Zirconium-doped crystals that contain oxygen: gap between filled and empty levels and substitution energy

Listed here are 8 zirconium-doped crystals that contain oxygen together with their gap between filled and empty levels and substitution energy. The values come from PBE calculations run in VASP.

```
crystal     crystal structure                      defect  gap between filled and empty levels (eV)  substitution energy (eV)
LuYO3                    P3m1  Zr-doped, cell of 30 atoms                                      0.00                       2.4
AlInO3                     Cm  Zr-doped, cell of 30 atoms                                      0.00                      −1.1
In2CdO4                spinel  Zr-doped, cell of 28 atoms                                      0.00                      −4.4
TaNbO5                   Pmm2  Zr-doped, cell of 28 atoms                                      0.00                       0.3
HfSiO4                   Cmmm  Zr-doped, cell of 24 atoms                                      1.71                       0.5
BaSrTi2O6                P4mm  Zr-doped, cell of 30 atoms                                      1.85                      −0.7
Ba2SrTi3O9               P4mm  Zr-doped, cell of 30 atoms                                      2.38                      −0.9
TiO2                     Pbca  Zr-doped, cell of 48 atoms                                      2.42                      −0.9
```

Across these entries, the substitution energy and the gap between filled and empty levels vary without an evident pattern between them. Taking only the 3 crystals that contain titanium, the gap between filled and empty levels averages 2.22 eV. The remaining crystals average 0.34 eV. The defects are neutral, and their energies are for atoms exchanged with the pure elements.